**Overview of Poisson's ratio, elastic constant C33 and volume per atom for crystals that contain phosphorus**

I've put the Poisson's ratio, elastic constant C33 and volume per atom of 16 crystals that contain phosphorus into the table below. The figures come from PET-OMat-S calculations run in UPET.

```
crystal,Poisson's ratio,C33 (GPa),volume per atom (Å³)
Co2BiP (P-6m2),0.4410,107.41,15.59
CdSnAsP (R3m),0.3648,79.07,28.13
InAuP2 (P-4m2),0.3605,52.29,23.23
Li2InPTe (P4/mmm),0.3246,63.14,21.95
CdSnP2 (P3m1),0.3116,98.66,26.59
CrNiP2 (P-3m1),0.3063,283.32,12.55
MgSiP2 (I-42d),0.2948,75.04,21.18
CdGePN (P3m1),0.2924,169.60,18.76
K4CdAsP (R3m),0.2924,35.12,38.17
MgCdSn2P4 (I-4),0.2765,77.96,25.86
In3As2P (I-4m2),0.2721,75.53,28.55
Al8SbAs2P5 (R3m),0.2624,148.04,22.52
Ga2InAs2P (I-4m2),0.2621,91.62,24.60
AlGa2Sb2P (I-4m2),0.2431,82.38,26.88
MoP (WC type),0.2237,520.35,14.49
B2PN (P-4m2),0.1635,484.18,8.77
```

There is a general tendency for the elastic constant C33 to be lower where the volume per atom is larger. The trend breaks down for CdSnP2 and MgSiP2. Although CdSnP2 has the larger volume per atom of the two (26.59 Å³ and 21.18 Å³), its elastic constant C33 is higher than that of MgSiP2 (98.66 GPa and 75.04 GPa).